For 6 crystals of space group I4/mmm, the density, volume per atom and density of states near the Fermi level were calculated with PBE+D4 using VASP and are given below. The mean atomic mass is not a result of the calculations but follows from the chemical formula.

| crystal | density (g/cm³) | volume per atom (Å³) | mean atomic mass (u) | DOS within 0.2 eV of the Fermi level (states/eV per atom) |
|---|---|---|---|---|
| In | 7.31 | 26.080 | 114.82 | 0.45 |
| KLaBi | 5.30 | 40.453 | 129.00 | 0.64 |
| Ba2Bi | 5.97 | 44.808 | 161.21 | 0.65 |
| BaLaBi | 6.86 | 39.151 | 161.74 | 1.25 |
| Ca | 1.64 | 40.548 | 40.08 | 1.39 |
| La | 6.57 | 35.126 | 138.91 | 2.05 |

A larger volume per atom is in general accompanied by a lower density. An exception is formed by Ba2Bi and KLaBi: Ba2Bi has the larger volume per atom (44.808 Å³ against 40.453 Å³), yet its density is higher (5.97 g/cm³ against 5.30 g/cm³). Although more volume per atom is taken up in Ba2Bi than in KLaBi, Ba2Bi is the denser of the two. This is because its atoms are heavier on average, with a mean atomic mass of 161.21 u compared with 129.00 u.